For 9 crystals that contain tin, the band gap and Young's modulus were calculated with PBEsol in VASP. The results are given in the following table.

```
crystal                band gap (eV)  Young's modulus (GPa)
SnSiO4 (Pmmm)                  1.714                    292
Mg4GeSnO8 (P2/m)               3.091                    225
ZrPtSn (half-Heusler)          1.004                    179
Sc2TiSnO7 (Cm)                 4.080                    115
SiGe4Sn (P3m1)                 0.000                     99
Sn4TeSe3 (Pm-3m)               0.000                     74
TiSnS4 (Imma)                  0.000                     64
BaSn2 (P-3m1)                  0.000                     49
ZrSnSe2S2 (C2)                 0.926                     15
```

A tendency is apparent: where the Young's modulus is higher, the band gap is usually larger as well. The tendency is not followed by SiGe4Sn and ZrSnSe2S2. Here SiGe4Sn has the higher Young's modulus, 99 GPa compared with 15 GPa, while its band gap of 0.000 eV is smaller than the value of 0.926 eV for ZrSnSe2S2. For the 3 crystals in the table that contain oxygen, the mean Young's modulus amounts to 211 GPa. The remaining crystals average 80 GPa. At 292 GPa, the Young's modulus of SnSiO4 is the highest in this set. That of ZrSnSe2S2, at 15 GPa, is the lowest.